# Films that contain silicon: electron affinity and band gap

Below are 10 films that contain silicon. The electron affinity and band gap shown for them are LDA results from SIESTA. All structures had already been relaxed with PBEsol. The values here were calculated on those structures.

| crystal | crystal structure | film | electron affinity (eV) | band gap (eV) |
|---|---|---|---|---|
| MgSiO3(001) | C2/m | 16.5 Å | 3.577 | 2.7 |
| SiGe3(10-10) | P6_3mc | 6.9 Å, H-capped | 3.520 | 1.1 |
| Si3Ge2Sn(100) | Imm2 | 4.0 Å, H-capped | 3.323 | 1.5 |
| SiGe(11-20) | wurtzite | 5.9 Å, H-capped | 3.048 | 2.1 |
| CsKSiF6(110) | F-43m | 12.1 Å | 1.216 | 6.8 |
| Si3SnC4(11-20) | P3m1 | 6.4 Å | 4.693 | 0.7 |
| Si2Ge3Sn(11-20) | P3m1 | 4.1 Å, H-capped | 3.116 | 2.0 |
| Si2GeSn(11-20) | P3m1 | 6.1 Å, H-capped | 3.156 | 2.0 |
| CaAl2Si2(11-20) | P-3m1 | 4.1 Å | 3.603 | 0.7 |
| SiC(10-10) | P6_3mc | 5.3 Å, H-capped | 2.144 | 3.1 |

Si3SnC4(11-20) has the largest electron affinity here, 4.693 eV. CsKSiF6(110) has the smallest, 1.216 eV. Now compare the band gap with the electron affinity. Crystals whose band gap is larger mostly have a smaller electron affinity. This is a tendency, not a strict rule. Not every pair follows this. For MgSiO3(001), the band gap is 2.7 eV, above the 2.0 eV of Si2Ge3Sn(11-20). But the electron affinity of MgSiO3(001) is 3.577 eV, which is larger than the 3.116 eV of Si2Ge3Sn(11-20).